### A table of densities of states near the Fermi level for crystals that contain titanium

We start with 9 crystals that contain titanium. Their densities of states near the Fermi level were calculated with vdW-DF-C09 in SIESTA 5.4.2, and the table shows the results. Before these calculations, the structures had been relaxed with another method, PBEsol. Unlike the other columns, the mean atomic mass needs no calculation of this kind, since it is fixed by the formula.

| crystal | mean atomic mass (u) | DOS within 0.2 eV of the Fermi level (states/eV per atom) |
|---|---|---|
| TiSi (Pnma) | 38.0 | 0.3 |
| Ti2GaC (P6_3/mmc) | 44.4 | 0.3 |
| Ti2NbCN2 (I4/mmm) | 38.1 | 0.3 |
| TiSi2 (Fddd) | 34.7 | 0.4 |
| TiNbCrN3 (P3m1) | 39.1 | 0.4 |
| TiMo2 (cubic Laves) | 79.9 | 0.6 |
| TiAl2Pt (Pmc2_1) | 74.2 | 0.7 |
| TiMoN (I4_1md) | 52.6 | 0.8 |
| TiNi2 (cubic Laves) | 55.1 | 1.3 |

The mean atomic mass follows the density of states near the Fermi level fairly well here. In most pairs of crystals, the one with the higher density of states near the Fermi level also has the higher mean atomic mass. Look at TiSi2 and Ti2GaC to see that the rule is not strict: TiSi2 has a higher density of states near the Fermi level (0.4 states/eV per atom against 0.3 states/eV per atom), but a lower mean atomic mass (34.7 u against 44.4 u). Another exception is found with TiMoN and TiMo2. TiMoN has the higher density of states near the Fermi level of the two (0.8 states/eV per atom against 0.6 states/eV per atom), yet its mean atomic mass is lower than that of TiMo2 (52.6 u against 79.9 u).